# Table of computed surface energy and mean nearest-neighbour distance for films that contain germanium

Calculations with PET-MAD-S 1.6 in UPET 0.3.1 provided the surface energy and mean nearest-neighbour distance of the 11 films that contain germanium collected in the following table.

| crystal | crystal structure | film | surface energy (J/m²) | mean nearest-neighbour distance (Å) |
|---|---|---|---|---|
| HfGeO4(001) | P2/c | 7.4 Å | 1.246 | 1.90 |
| GeSn4C3(11-20) | R3m | 3.8 Å | 0.885 | 2.14 |
| GeSn2C(11-20) | P3m1 | 5.9 Å | 0.531 | 2.19 |
| W2MoSi5Ge(010) | Fmm2 | 13.6 Å | 2.301 | 2.54 |
| W2Si3Ge(010) | Amm2 | 6.9 Å | 2.039 | 2.56 |
| MoGe2(100) | Pnma | 9.5 Å | 1.725 | 2.58 |
| LaPd2Ge2(100) | I4/mmm | 8.8 Å | 1.235 | 2.60 |
| VWGe4(110) | C2/m | 12.2 Å | 1.589 | 2.62 |
| Ta2NbGe6(001) | C222 | 13.5 Å | 1.716 | 2.65 |
| Ge2SnTe2Se(010) | P3m1 | 6.3 Å | 0.436 | 2.67 |
| NaAlGe(100) | P4/nmm | 10.5 Å | 0.631 | 2.72 |

The mean nearest-neighbour distance ranges from 1.90 Å for HfGeO4(001) to 2.72 Å for NaAlGe(100). No evident connection between the mean nearest-neighbour distance and the surface energy can be discerned in these data. For Ta2NbGe6(001) the mean nearest-neighbour distance is 2.65 Å and for Ge2SnTe2Se(010) it is 2.67 Å, almost the same value, while the surface energy amounts to 1.716 J/m² for the former and 0.436 J/m² for the latter.